# Calculated values of minimum direct gap and surface energy for films with (11-20) faces that contain oxygen

The table below lists the minimum direct gap and surface energy of 11 films with (11-20) faces that contain oxygen, as they were calculated with r2SCAN in the unnamed code.

| crystal | crystal structure | film | minimum direct gap (eV) | surface energy (J/m²) |
|---|---|---|---|---|
| AlGaO3(11-20) | R-3 | 4.9 Å | 2.76 | 1.9 |
| BaSrO2(11-20) | R-3m | 7.6 Å | 2.21 | 0.9 |
| Al3GaO6(11-20) | R-3 | 4.9 Å | 4.17 | 1.6 |
| Al2O3(11-20) | R-3c | 7.2 Å | 3.99 | 2.2 |
| ZnAlInO4(11-20) | R3m | 6.6 Å | 2.42 | 1.3 |
| Sr2ScBiO6(11-20) | R-3 | 5.8 Å | 1.87 | 1.1 |
| In2CO(11-20) | P3m1 | 3.7 Å | 1.03 | 0.9 |
| BaSb2O6(11-20) | P-31m | 8.1 Å | 2.79 | 1.2 |
| HfCdO3(11-20) | R3c | 8.3 Å | 2.71 | 1.4 |
| Li2TaSbO6(11-20) | R-3 | 7.8 Å | 2.79 | 1.6 |
| TiAlBi2O6(11-20) | R-3 | 11.1 Å | 1.60 | 0.3 |

Of all the crystals listed, Al3GaO6(11-20) had the largest minimum direct gap and In2CO(11-20) the smallest. Crystals with a higher surface energy tended to have a larger minimum direct gap as well. This did not hold for HfCdO3(11-20) and BaSb2O6(11-20). The surface energy of HfCdO3(11-20) was higher (1.4 J/m² against 1.2 J/m²), while its minimum direct gap was smaller (2.71 eV against 2.79 eV).